**Computed density of states near the Fermi level and work function, films with (111) faces**

Included here are 14 films with (111) faces, each with its density of states near the Fermi level and work function. The calculations were carried out in GPAW at the PBE level.

```
crystal         crystal structure                     film  DOS within 0.2 eV of the Fermi level (states/eV per atom)  work function (eV)
Ag(111)                       fcc                   12.0 Å                                                        0.3                 4.5
Co3Cu2Si4(111)                  –   9 Å, Cu at the surface                                                        0.4                 4.3
Rh2Ir4P3(111)                   –  10 Å, Rh at the surface                                                        0.4                 4.5
In2Pt(111)           antifluorite                   14.9 Å                                                        0.5                 4.1
CoSi2(111)                      –  12 Å, Si at the surface                                                        0.5                 5.0
TeS3(111)                   Im-3m                    6.4 Å                                                        0.8                 5.5
NbMo6(111)                      –  13 Å, Nb at the surface                                                        1.0                 3.5
K(111)                        bcc                   10.6 Å                                                        1.0                 2.3
Cs2TaCl6(111)               Fm-3m                   18.4 Å                                                        1.0                 3.2
Ti4Ni3W2(111)                   –   10 Å, W at the surface                                                        1.2                 4.7
Ti4Ni3Mo2(111)                  –  10 Å, Mo at the surface                                                        1.5                 4.5
Ti3Ag(111)             Cu3Au type                    4.7 Å                                                        1.6                 4.1
Ni(111)                       fcc                    8.1 Å                                                        1.8                 5.1
Ti(111)                       fcc                   19.0 Å                                                        1.8                 4.5
```

The values of work function span from 2.3 eV (K(111)) up to 5.5 eV (TeS3(111)). Across these entries, work function does not follow density of states near the Fermi level in any obvious way.